The table lists the formation energy, density, minimum direct gap and mean nearest-neighbour distance of 17 crystals of space group P2_1/m, calculated with r2SCAN in the unnamed plane-wave code.

| crystal | formation energy (eV/atom) | density (g/cm³) | minimum direct gap (eV) | mean nearest-neighbour distance (Å) |
|---|---|---|---|---|
| CsPH2O4 | -1.96 | 3.3 | 6.1 | 1.467 |
| SrSO3 | -2.37 | 3.9 | 4.9 | 1.752 |
| BaSO3 | -2.37 | 4.4 | 4.9 | 1.786 |
| SrTiO3 | -3.38 | 3.7 | 4.6 | 1.951 |
| CdSO3 | -1.31 | 5.1 | 3.9 | 1.689 |
| PbSO3 | -1.41 | 6.5 | 3.7 | 1.743 |
| NaHO | -1.43 | 2.1 | 3.7 | 1.403 |
| PbTiO3 | -2.53 | 6.6 | 3.4 | 1.915 |
| Th2BrN2Cl | -2.37 | 8.2 | 3.2 | 2.643 |
| TiSnO3 | -2.50 | 4.9 | 2.5 | 1.887 |
| ZrHfS4 | -1.77 | 5.4 | 1.5 | 2.566 |
| HfTiS4 | -1.56 | 5.2 | 1.0 | 2.483 |
| HfSnS4 | -0.99 | 5.5 | 1.0 | 2.539 |
| Sr2ZnBiP | -1.00 | 5.1 | 0.7 | 2.641 |
| In6S7 | -0.73 | 5.0 | 0.5 | 2.605 |
| SiGeSn2 | 0.07 | 5.0 | 0.2 | 2.506 |
| In6Se7 | -0.64 | 6.0 | 0.2 | 2.726 |

Most crystals with a larger mean nearest-neighbour distance show a smaller minimum direct gap. Th2BrN2Cl departs from the tendency relative to SiGeSn2: a larger mean nearest-neighbour distance (2.643 Å against 2.506 Å) with a larger minimum direct gap (3.2 eV against 0.2 eV).

The mean nearest-neighbour distance of Th2BrN2Cl, 2.643 Å, is close to that of Sr2ZnBiP, 2.641 Å. Their minimum direct gaps differ clearly: 3.2 eV against 0.7 eV. The mean nearest-neighbour distance is largest for In6Se7, at 2.726 Å, and smallest for NaHO, at 1.403 Å.